We calculated the gap between filled and empty levels, maximum atomic spin moment and change in volume per atom of 7 point defects in crystals that contain hafnium with PBEsol, using the unnamed plane-wave code. The table collects the results.

| crystal | crystal structure | defect | gap between filled and empty levels (eV) | max. spin moment of an atom (μB) | change in volume (%) |
|---|---|---|---|---|---|
| La2MgHfO6 | P2_1/c | 8.33% N | 0.271 | 0.62 | 0.9 |
| Hf3Ge3N8 | Imm2 | C-doped, cell of 28 atoms | 0.182 | 0.33 | 1.3 |
| ZrHfSi2O8 | I-4m2 | B-doped, cell of 48 atoms | 0.131 | 0.14 | −1.3 |
| Sr6HfO8 | Fm-3m | 12.5% Br | 0.000 | 0.02 | 19.3 |
| Ba2HfTiO6 | Pmm2 | 16.7% N | 0.000 | 0.56 | 0.7 |
| ZrHfGeSnO8 | I-4 | Al-doped, cell of 48 atoms | 0.000 | 0.10 | −1.2 |
| ZrHfGe2O8 | I-4 | Ga-doped, cell of 24 atoms | 0.000 | 0.10 | 0.8 |

Crystals with a larger gap between filled and empty levels mostly have a larger maximum atomic spin moment too. B-doped ZrHfSi2O8 and Ba2HfTiO6 with 16.7% N go against this. B-doped ZrHfSi2O8 has the larger gap between filled and empty levels, 0.131 eV to 0.000 eV, while its maximum atomic spin moment of 0.14 μB is smaller than the 0.56 μB of Ba2HfTiO6 with 16.7% N.